Below are 11 crystals that contain caesium with their band gap and volume per atom. The values were calculated with r2SCAN, using GPAW. For completeness: the mean atomic mass is derived from the formula alone.

| crystal | mean atomic mass (u) | band gap (eV) | volume per atom (Å³) |
|---|---|---|---|
| CsCl (rock salt) | 84.2 | 5.5 | 42.70 |
| Cs3IBr2 (P-6m2) | 114.2 | 4.3 | 51.95 |
| CsCdF3 (cubic perovskite) | 60.5 | 4.1 | 17.94 |
| Cs2GeSnCl6 (Pm) | 67.0 | 3.8 | 35.29 |
| Cs2PtF6 (P-3m1) | 63.9 | 3.3 | 18.63 |
| CsKNaAlH6 (F-43m) | 22.8 | 2.8 | 14.49 |
| CsGeCl3 (R3m) | 62.4 | 2.2 | 31.65 |
| Cs2SnPbCl6 (Fm-3m) | 80.4 | 1.6 | 35.30 |
| CsGeBr3 (R3m) | 89.1 | 1.5 | 36.32 |
| CsCdIBr2 (P4/mmm) | 106.4 | 0.9 | 36.90 |
| Cs2TeBrF6 (Fm-3m) | 58.7 | 0.0 | 24.98 |

CsCl has the largest band gap in the table (5.5 eV). The smallest band gap belongs to Cs2TeBrF6 (0.0 eV). Sorting by band gap does not sort the volume per atom in any recognizable way. The mean band gap is 1.7 eV for the 4 crystals that contain bromine and 3.3 eV for the remainder.

Whether each of these crystals can actually be made is not something these calculations show. Some are known only on paper.